# Calculated band gap and net spin moment per atom for crystals that contain rubidium

This page collects calculated band gap and net spin moment per atom for 9 crystals that contain rubidium. The calculations used PBE in GPAW.

| crystal | structure | band gap (eV) | net moment per atom (μB) |
|---|---|---|---|
| RbNiI3 | P6_3/mmc | 0.42 | 0.40 |
| RbFe2S3 | Cmcm | 0.00 | 0.16 |
| RbMnBr3 | P6_3/mmc | 1.15 | 1.00 |
| RbMnCuS2 | I-4m2 | 0.46 | 1.00 |
| RbLaMn4As4 | C2/m | 0.00 | 0.00 |
| RbMnBi | P4/nmm | 0.44 | 0.00 |
| Rb4VS4 | P-43m | 0.00 | 0.11 |
| Rb2TiAgF6 | Fm-3m | 0.00 | 0.10 |
| RbVBr3 | P6_3/mmc | 0.65 | 0.60 |

In this table, net spin moment per atom and band gap tend to rise together. Compare RbFe2S3 (net spin moment per atom 0.16 μB, band gap 0.00 eV) with RbMnBi (net spin moment per atom 0.00 μB, band gap 0.44 eV). Here the crystal with the larger net spin moment per atom has the smaller band gap.

PBE tends to give band gaps that are too small compared with measurements.